Here are 10 point defects in crystals that contain silver with their substitution energy and distance to the site's neighbours. None of these numbers were measured. They come from MACE-MPA-0 calculations run in MACE.

| crystal | crystal structure | defect | substitution energy (eV) | mean distance to neighbours (Å) |
|---|---|---|---|---|
| AlAgRhRu | F-43m | Mn-doped, cell of 32 atoms | −0.69 | 2.711 |
| In4CuAg | I422 | Li-doped, cell of 24 atoms | −0.48 | 2.846 |
| In4CuAg3Te8 | P-4 | Cd-doped, cell of 32 atoms | 0.02 | 2.865 |
| Ag6SnSb | Pmm2 | Zn-doped, cell of 32 atoms | 0.13 | 2.946 |
| Ag2S | Cmcm | I-doped, cell of 24 atoms | 0.41 | 2.964 |
| AgPd2Sn | P4/mmm | Cd-doped, cell of 32 atoms | 0.52 | 2.916 |
| La2AgAuSb4 | P-4m2 | In-doped, cell of 32 atoms | 0.59 | 3.268 |
| ZnAg2GeTe4 | I-4 | As-doped, cell of 32 atoms | 0.71 | 2.539 |
| Ag | fcc | Nb-doped, cell of 27 atoms | 1.65 | 2.937 |
| Ag2O | P4_2/nnm | N-doped, −1.6% biaxial strain in the (001) plane, cell of 24 atoms | 2.75 | 2.029 |

Knowing the substitution energy of a crystal in this table tells you little about its distance to the site's neighbours. N-doped Ag2O has the highest substitution energy in the table, at 2.75 eV. Mn-doped AlAgRhRu has the lowest, at −0.69 eV. All defects here carry no charge. Their energies assume that atoms are exchanged with the pure elements.